The table below lists the volume per atom, elastic constant C11 and transverse speed of sound of 14 crystals of space group P3m1, calculated with PET-MAD-S 1.6+D3(BJ) in UPET 0.3.1.

```
crystal     volume per atom (Å³)  C11 (GPa)  transverse speed of sound (km/s)
Cd2TeS                      29.5      69.71                              1.63
Mg2TeS                      27.2      72.03                              2.39
AlGaInSb3                   30.6      84.05                              2.16
BeCdSeS                     20.6      85.56                              2.32
Ga2InSbAs2                  26.2      93.51                              2.31
In6As5P                     27.5      96.96                              2.20
GaIn2SbP2                   26.2     103.02                              2.39
Ga3SbAsP                    23.5     118.74                              2.74
Al2InP2N                    18.4     130.88                              3.25
GaInAsN                     18.7     143.59                              2.57
AlGa2P3                     20.1     157.49                              3.70
InBPN                       13.7     252.03                              3.29
AlGa2N3                     11.0     392.00                              4.74
ScGaInN3                    10.9     403.06                              4.00
```

The volume per atom ranges from 10.9 Å³ for ScGaInN3 to 30.6 Å³ for AlGaInSb3. In general, a larger volume per atom goes with a lower transverse speed of sound in this table, though not in every case. For AlGa2P3 and Al2InP2N, the tendency is reversed. Although AlGa2P3 has the larger volume per atom (20.1 Å³ against 18.4 Å³), its transverse speed of sound of 3.70 km/s is higher than that of Al2InP2N, 3.25 km/s. Split by whether they contain nitrogen, the crystals give mean values of volume per atom of 14.5 Å³ for the 5 that do and 25.7 Å³ for those that do not.